The following table gives gap between filled and empty levels and maximum atomic spin moment for 9 fluorine interstitials. These are calculated values, obtained with GPAW 26.7.0 at the PBE level. All structures were first relaxed at the PBEsol level.

| crystal | crystal structure | defect | gap between filled and empty levels (eV) | max. spin moment of an atom (μB) |
|---|---|---|---|---|
| SiGeO4 | Cmmm | F interstitial, cell of 25 atoms | 1.27 | 0.41 |
| GeO2 | P4_12_12 | F interstitial, cell of 25 atoms | 0.72 | 0.37 |
| HfTiO4 | P2_1/m | F interstitial, cell of 25 atoms | 0.00 | 0.12 |
| Li8TiO6 | P6_3cm | F interstitial, cell of 31 atoms | 1.23 | 0.31 |
| Zr3HfS8 | P1 | F interstitial, cell of 25 atoms | 0.16 | 0.16 |
| SrCaF4 | R-3m | F interstitial, cell of 25 atoms | 0.40 | 0.42 |
| LiAlO2 | R-3m | F interstitial, −0.75% biaxial strain in the (0001) plane, cell of 29 atoms | 1.27 | 0.32 |
| LiAsF6 | R-3 | F interstitial, cell of 33 atoms | 1.53 | 0.56 |
| ZrHfTiGeO8 | I-4 | F interstitial, cell of 25 atoms | 0.13 | 0.15 |

At the top of the range for gap between filled and empty levels is the F interstitial in LiAsF6, with 1.53 eV. At the bottom is the F interstitial in HfTiO4, with 0.00 eV. A larger maximum atomic spin moment tends to go with a larger gap between filled and empty levels, although not in every case. Compare the F interstitial in SrCaF4 with the F interstitial in LiAlO2: maximum atomic spin moment 0.42 μB against 0.32 μB, gap between filled and empty levels 0.40 eV against 1.27 eV. Here the larger maximum atomic spin moment comes with a smaller gap between filled and empty levels, contrary to the tendency. For the 3 entries that contain hafnium, the mean gap between filled and empty levels is 0.10 eV. The remaining entries have a mean of 1.07 eV.